The table below lists the shear modulus, density, bulk modulus and volume per atom of 18 crystals that contain titanium, all calculated with MACE-MPA-0 in MACE.

| crystal | shear modulus (GPa) | density (g/cm³) | bulk modulus (GPa) | volume per atom (Å³) |
|---|---|---|---|---|
| Ti2N2O (Cmc2_1) | 25.73 | 2.8 | 69.57 | 16.86 |
| Ti4SN4O (Cm) | 21.84 | 2.8 | 53.03 | 17.76 |
| CaTiO3 (cubic perovskite) | 101.17 | 3.8 | 180.22 | 11.76 |
| ScTiAl2O6 (R3) | 92.52 | 4.1 | 184.25 | 9.78 |
| TiP (rock salt) | 89.44 | 4.4 | 113.55 | 14.97 |
| Ti3Cd2O8 (R-3m) | 46.89 | 4.8 | 134.81 | 13.27 |
| TiCrCN (Pmmm) | 116.38 | 5.8 | 203.78 | 8.94 |
| Sr4HfTiNb2O12 (I4/mmm) | 87.13 | 5.9 | 168.20 | 13.42 |
| HfTiSi4 (F222) | 94.69 | 6.2 | 153.74 | 15.15 |
| TiAlCoNi (P4mm) | 63.82 | 6.3 | 166.18 | 12.65 |
| TiNb3C4 (Pm-3m) | 189.46 | 7.0 | 312.43 | 11.11 |
| TiRuTe (half-Heusler) | 50.42 | 7.8 | 173.09 | 19.53 |
| TiBiO3 (cubic perovskite) | 63.73 | 8.1 | 182.11 | 12.46 |
| TiTa2RuPb4O12 (I4/mmm) | 61.05 | 9.5 | 168.94 | 13.32 |
| ZrHf2TiC2N2 (P4/mmm) | 189.59 | 9.7 | 274.68 | 11.69 |
| Ti3Pt3Si2Ge (P-6) | 67.14 | 10.4 | 163.27 | 15.22 |
| TiCo4W (P-6m2) | 73.81 | 10.5 | 196.67 | 12.27 |
| Hf2TiWN4 (P2/m) | 105.60 | 12.4 | 271.52 | 10.76 |

On the whole, shear modulus and bulk modulus go together here: where the shear modulus is higher, the bulk modulus is usually higher too. Exceptions exist. Take TiP: its shear modulus, 89.44 GPa, is higher than that of TiRuTe, 50.42 GPa. Yet its bulk modulus, 113.55 GPa, is lower than that of TiRuTe, 173.09 GPa. Splitting the table, the 3 entries that contain carbon come out at a mean shear modulus of 165.14 GPa, compared with 69.67 GPa for the remainder. The highest shear modulus in the table belongs to ZrHf2TiC2N2 (189.59 GPa). The lowest shear modulus belongs to Ti4SN4O (21.84 GPa).